Here we have 10 films that contain aluminium, and for each one the table lists the density of states near the Fermi level and work function, all calculated with r2SCAN in VASP. Before any of these calculations, the crystal structures had been relaxed with PBEsol, which is another method.

| crystal | crystal structure | film | DOS within 0.2 eV of the Fermi level (states/eV per atom) | work function (eV) |
|---|---|---|---|---|
| AlNiCu2(11-20) | R-3m | 5.2 Å | 0.718 | 4.274 |
| ScAl3(111) | Cu3Au type | 14.1 Å | 0.371 | 4.393 |
| TiAl2(010) | Cmmm | 6.0 Å | 0.370 | 4.306 |
| YAl3(0001) | P6_3/mmc | 9.1 Å | 0.625 | 3.866 |
| TaAl2Pt(010) | Pmc2_1 | 11.3 Å | 0.682 | 4.085 |
| SrAl2(11-20) | P6/mmm | 6.9 Å | 0.797 | 3.590 |
| Al2CoNi(100) | P2_1 | 9.1 Å | 0.547 | 4.605 |
| YAl(110) | CsCl type | 7.6 Å | 0.933 | 3.738 |
| Al3Cu2(101) | I4/mmm | 10.9 Å | 0.369 | 4.296 |
| Al2PN(11-20) | R-3m | 7.8 Å | 0.248 | 4.707 |

Of all the crystals here, YAl(110) gives the highest density of states near the Fermi level, 0.933 states/eV per atom, and Al2PN(11-20) the lowest density of states near the Fermi level, 0.248 states/eV per atom. On the whole, work function and density of states near the Fermi level pull in opposite directions, in the sense that crystals whose work function is larger mostly have a lower density of states near the Fermi level. Not every pair fits. With 4.605 eV, Al2CoNi(100) has a larger work function than Al3Cu2(101) (4.296 eV), and still its density of states near the Fermi level of 0.547 states/eV per atom is higher than that of Al3Cu2(101), 0.369 states/eV per atom. Similar work function doesn't mean similar density of states near the Fermi level, as AlNiCu2(11-20) (4.274 eV) and TiAl2(010) (4.306 eV) show with a density of states near the Fermi level of 0.718 states/eV per atom and 0.370 states/eV per atom respectively.